18 crystals that contain germanium were calculated with B3PW91 in PySCF. The table gives their band gaps. All geometries come from a prior relaxation with PBEsol. Mean atomic mass comes from the formula, not from the calculations.

| crystal | structure | mean atomic mass (u) | band gap (eV) |
|---|---|---|---|
| Si3Ge3Sn2 | P3m1 | 67.45 | 0.00 |
| SiGe7 | P3m1 | 67.06 | 0.96 |
| Si3Ge3SnC | Cm | 54.11 | 1.04 |
| SiGe3 | P3m1 | 61.49 | 1.13 |
| SiGe3 | P-6m2 | 61.49 | 1.22 |
| Ge2TeS | Cm | 76.23 | 1.32 |
| SiGe3 | P-4m2 | 61.49 | 1.36 |
| SiGe | Pmma | 50.36 | 1.36 |
| Si3Ge5 | P-43m | 55.93 | 1.43 |
| SiGe2 | C2/m | 57.78 | 1.46 |
| Si3Ge4Sn | P-43m | 61.69 | 1.47 |
| SiGe | P3m1 | 50.36 | 1.48 |
| Si3Ge5 | R3m | 55.93 | 1.53 |
| Si2Ge | P-3m1 | 42.93 | 1.58 |
| Si3Ge | R3m | 39.22 | 1.65 |
| Li2GeN2 | I4/mmm | 22.90 | 2.48 |
| TiGeO3 | P4mm | 33.70 | 3.15 |
| GeO2 | rutile | 34.88 | 3.47 |

The band gap ranges from 0.00 eV for Si3Ge3Sn2 to 3.47 eV for GeO2. A higher mean atomic mass tends to go with a smaller band gap in this set. Compare Si3Ge4Sn with Si3Ge3SnC: mean atomic mass 61.69 u and 54.11 u, band gap 1.47 eV and 1.04 eV. Here the higher mean atomic mass comes with the larger band gap.